Each row gives the band gap, mean nearest-neighbour distance, work function and surface energy of one of 7 films that contain strontium, as calculated with PBEsol in VASP.

| crystal | crystal structure | film | band gap (eV) | mean nearest-neighbour distance (Å) | work function (eV) | surface energy (J/m²) |
|---|---|---|---|---|---|---|
| SrCo2As2(101) | I4/mmm | 3.7 Å | 0.00 | 2.4068 | 4.4 | 1.13 |
| SrSi2(100) | I4_1/amd | 4.4 Å | 0.00 | 2.5553 | 2.9 | 0.94 |
| SrSnP(100) | P4/nmm | 10.8 Å | 0.00 | 2.6306 | 3.5 | 0.74 |
| SrCaMg4(10-10) | P6_3mc | 5.5 Å | 0.00 | 3.2152 | 2.9 | 0.63 |
| SrMg2(10-10) | P6_3/mmc | 11.1 Å | 0.00 | 3.2923 | 2.8 | 0.59 |
| BaSrBi(100) | Imm2 | 10.3 Å | 0.00 | 3.4242 | 2.4 | 0.40 |
| Cs5Sr2Sb3(100) | I4/mmm | 8.8 Å | 0.00 | 3.5747 | 2.1 | 0.30 |

The two orders, by surface energy and by mean nearest-neighbour distance, are exact reverses of each other.